The table lists the densities of states near the Fermi level of 12 crystals of space group Pmmm, calculated with PBEsol in FLEUR. Before the properties were calculated, each structure had been relaxed at the PBE level. The mean atomic mass column was determined from the composition alone and did not depend on the calculations.

| crystal | DOS within 0.2 eV of the Fermi level (states/eV per atom) | mean atomic mass (u) |
|---|---|---|
| ZrAlB4 | 0.2 | 26.9 |
| InGeB4 | 0.3 | 38.4 |
| ZrHf2RuN4 | 0.3 | 75.7 |
| Ta2Al3Ru3 | 0.5 | 93.3 |
| Zr2TaNbSi4 | 0.5 | 71.1 |
| NbVSi2 | 0.6 | 50.0 |
| Fe2NiPt | 0.7 | 91.4 |
| Fe2Co3Au3 | 0.9 | 109.9 |
| MnFePt2 | 0.9 | 125.2 |
| Ta2Ni3Ru3 | 0.9 | 105.1 |
| CuPt3 | 1.4 | 162.2 |
| Ce4Cu2AuPd | 2.3 | 123.9 |

The density of states near the Fermi level was highest for Ce4Cu2AuPd (2.3 states/eV per atom) and lowest for ZrAlB4 (0.2 states/eV per atom). The density of states near the Fermi level tended to be higher where the mean atomic mass was higher, with some exceptions.

An exception was ZrHf2RuN4, whose mean atomic mass of 75.7 u exceeded the 50.0 u of NbVSi2, while its density of states near the Fermi level of 0.3 states/eV per atom was lower than the 0.6 states/eV per atom of NbVSi2. Although the mean atomic mass of MnFePt2 (125.2 u) was close to that of Ce4Cu2AuPd (123.9 u), the density of states near the Fermi level differed markedly, at 0.9 states/eV per atom against 2.3 states/eV per atom. The mean density of states near the Fermi level was 0.3 states/eV per atom among the 3 crystals that contain zirconium and 0.9 states/eV per atom among those that did not.